Collected here are 14 crystals that contain antimony together with their volume per atom and density, as calculated in MACE 0.3.16 with MACE-MPA-0.

```json
[
  {"crystal": "KSb2", "structure": "C2/m", "volume per atom (Å³)": 39.330, "density (g/cm³)": 4.0},
  {"crystal": "Al4Sb2AsN", "structure": "R3m", "volume per atom (Å³)": 22.762, "density (g/cm³)": 4.0},
  {"crystal": "KIn2SbC", "structure": "P4mm", "volume per atom (Å³)": 29.291, "density (g/cm³)": 4.6},
  {"crystal": "Ga3Sb2As", "structure": "P3m1", "volume per atom (Å³)": 27.819, "density (g/cm³)": 5.2},
  {"crystal": "AlGaInBiSb4", "structure": "I-4", "volume per atom (Å³)": 34.421, "density (g/cm³)": 5.5},
  {"crystal": "BaCrSb2", "structure": "I4/mmm", "volume per atom (Å³)": 31.054, "density (g/cm³)": 5.8},
  {"crystal": "Zn2GaNiSb2", "structure": "P-4m2", "volume per atom (Å³)": 20.245, "density (g/cm³)": 6.9},
  {"crystal": "TaSbO4", "structure": "Pnna", "volume per atom (Å³)": 14.274, "density (g/cm³)": 7.1},
  {"crystal": "MnSb", "structure": "NiAs type", "volume per atom (Å³)": 20.184, "density (g/cm³)": 7.3},
  {"crystal": "Mn2NiPdSb2", "structure": "R3m", "volume per atom (Å³)": 18.738, "density (g/cm³)": 7.7},
  {"crystal": "LiPd2Sb", "structure": "Heusler", "volume per atom (Å³)": 16.168, "density (g/cm³)": 8.8},
  {"crystal": "Ni6Ag2BiSb", "structure": "Pmm2", "volume per atom (Å³)": 15.943, "density (g/cm³)": 9.4},
  {"crystal": "Ni3Sb", "structure": "Cu3Au type", "volume per atom (Å³)": 12.919, "density (g/cm³)": 9.6},
  {"crystal": "BaAu4Sb2", "structure": "R-3m", "volume per atom (Å³)": 25.707, "density (g/cm³)": 10.8}
]
```

The volume per atom ranges from 12.919 Å³ for Ni3Sb up to 39.330 Å³ for KSb2. On the whole, the density is lower where the volume per atom is larger, although the rule is not strict. BaAu4Sb2 and TaSbO4 provide a counterexample. The volume per atom of BaAu4Sb2 is larger (25.707 Å³ against 14.274 Å³), but the density of BaAu4Sb2 is higher (10.8 g/cm³ against 7.1 g/cm³). Comparing BaAu4Sb2 with TaSbO4, the larger volume per atom of BaAu4Sb2 would by itself lower its density, but its atoms are heavier on average, at 167 u against 61 u. As density is the mean atomic mass over the volume per atom, this difference in mass is what makes BaAu4Sb2 the denser of the two. A mean volume per atom of 16.961 Å³ belongs to the 4 crystals that contain nickel, and one of 26.101 Å³ to all the others.